# Results for crystals of three elements: transverse speed of sound, elastic constant C11 and volume per atom

The following table contains the calculated transverse speed of sound, elastic constant C11 and volume per atom for 16 crystals of three elements. All values were obtained with PET-OMat-S in UPET 0.3.1.

| crystal | structure | transverse speed of sound (km/s) | C11 (GPa) | volume per atom (Å³) |
|---|---|---|---|---|
| Cr5W2N7 | P-6m2 | 4.07 | 511 | 8.9 |
| VRuN2 | P4/mmm | 2.97 | 363 | 9.4 |
| NbAlC2 | P4/mmm | 5.48 | 522 | 10.8 |
| AlGa5N6 | R3 | 4.57 | 337 | 11.6 |
| ZrWC2 | P4/mmm | 3.98 | 466 | 11.6 |
| Hf3Si3N8 | R3 | 3.28 | 232 | 11.8 |
| NbCo4W | P-6m2 | 2.93 | 379 | 12.4 |
| Mn6InSn | P-6m2 | 2.56 | 164 | 14.1 |
| Fe2CoPb | F-43m | 2.01 | 146 | 14.2 |
| Ti2CuRu | P4mm | 2.87 | 204 | 14.6 |
| TiAl2Rh | R-3m | 2.71 | 184 | 15.5 |
| MgMnBi | half-Heusler | 1.14 | 47 | 23.9 |
| ZrMoTe8 | P422 | 1.70 | 70 | 30.5 |
| SrMg2Bi2 | P-3m1 | 1.90 | 59 | 32.9 |
| HgZnTe2 | P6_3mc | 1.56 | 58 | 33.1 |
| AlGaBi2 | P3m1 | 1.78 | 64 | 33.8 |

The elastic constant C11 was highest for NbAlC2 (522 GPa) and lowest for MgMnBi (47 GPa). When the crystals were compared pairwise, the one with the higher elastic constant C11 usually also had the higher transverse speed of sound. An exception was ZrWC2, whose elastic constant C11 of 466 GPa exceeded the 337 GPa of AlGa5N6, while its transverse speed of sound of 3.98 km/s was lower than the 4.57 km/s of AlGa5N6. The mean elastic constant C11 was 452 GPa among the 3 crystals that contain tungsten and 188 GPa among those that did not.